## Lattice parameter b and density of states near the Fermi level for a set of crystals of space group Amm2 that contain phosphorus

We consider here 6 crystals of space group Amm2 that contain phosphorus, whose lattice parameter b and density of states near the Fermi level were computed with PBE+D3(BJ) in VASP 6.6.1 and are listed in the table that follows.

| crystal | b (Å) | DOS within 0.2 eV of the Fermi level (states/eV per atom) |
|---|---|---|
| In2W2PC | 3.003 | 0.53 |
| In2W2GeP | 3.298 | 0.49 |
| In2W2SiP | 3.256 | 0.48 |
| AgSbPCl | 3.800 | 0.19 |
| Li2PH2Cl | 3.738 | 0.09 |
| Ag2PH2Cl | 4.093 | 0.07 |

The lattice parameter b and the density of states near the Fermi level broadly move in opposite directions: where the one is larger, the other is usually lower. The tendency does not hold for In2W2GeP and In2W2SiP. Although the lattice parameter b of In2W2GeP is larger (3.298 Å as against 3.256 Å), its density of states near the Fermi level of 0.49 states/eV per atom is higher than the 0.48 states/eV per atom of In2W2SiP. Those crystals that contain indium, 3 in number, average 0.50 states/eV per atom in density of states near the Fermi level, whereas the rest average 0.12 states/eV per atom. The density of states near the Fermi level is highest for In2W2PC, with 0.53 states/eV per atom, and lowest for Ag2PH2Cl, with 0.07 states/eV per atom.